### A comparison of longitudinal speed of sound and Poisson's ratio in crystals of space group Imm2

Using MACE with MACE-MPA-0, the longitudinal speed of sound and Poisson's ratio were calculated for 18 crystals of space group Imm2, and the results are collected in the table below.

| crystal | longitudinal speed of sound (km/s) | Poisson's ratio |
|---|---|---|
| Ba2Si3 | 3.9 | 0.3064 |
| Ga3As2P | 5.1 | 0.2706 |
| Mg2SiH2O5 | 6.9 | 0.3286 |
| CaMg3CdO5 | 7.2 | 0.2576 |
| Na2In2SeO3 | 4.0 | 0.3369 |
| MgZn2Hg2S5 | 4.1 | 0.3344 |
| Hf2GeC | 3.7 | 0.2386 |
| NbVO4 | 6.9 | 0.4198 |
| CdHg2S3 | 3.3 | 0.3619 |
| HfNb2VSi8 | 6.7 | 0.2788 |
| NiPtMo | 5.7 | 0.3104 |
| Zn2CdHg2Te5 | 3.0 | 0.3188 |
| ZnSiO3 | 7.9 | 0.2902 |
| In5As4P | 4.1 | 0.3248 |
| Al2In3P5 | 5.9 | 0.3081 |
| Zn6CdO7 | 5.5 | 0.3619 |
| Zn3Te2Se | 3.8 | 0.3003 |
| CdHg2Se2S | 3.0 | 0.3577 |

No clear tendency links the longitudinal speed of sound to the Poisson's ratio in these results. The Poisson's ratio ranges from 0.2386 for Hf2GeC up to 0.4198 for NbVO4. A mean Poisson's ratio of 0.3513 is found for the 3 crystals that contain sulfur, while the other crystals have a mean of 0.3101.